This table covers 8 crystals with the cubic perovskite structure that contain oxygen. Its columns show the elastic constant C44, formation energy, Debye temperature and lattice parameter a. Each value is the result of a calculation with PBEsol, done in VASP.

```
crystal	C44 (GPa)	formation energy (eV/atom)	elastic Debye temperature (K)	a (Å)
YCuO3	67.71	-1.94	568.94	3.735
SrMnO3	119.39	-2.35	662.02	3.790
TiSnO3	89.95	-2.32	572.45	3.902
BaFeO3	119.00	-2.05	552.04	3.904
LiNbO3	65.37	-2.52	719.11	3.924
NaNbO3	75.84	-2.59	709.58	3.942
KNbO3	95.02	-2.64	715.28	3.986
PbBiO3	34.69	-0.97	297.84	4.314
```

The formation energy and the Debye temperature tend to move in opposite directions. Where the formation energy is higher, the Debye temperature is usually lower. YCuO3 and BaFeO3 go against the trend. The formation energy is -1.94 eV/atom for YCuO3 and -2.05 eV/atom for BaFeO3. But the Debye temperature is 568.94 K for YCuO3 and 552.04 K for BaFeO3, so it is higher for YCuO3.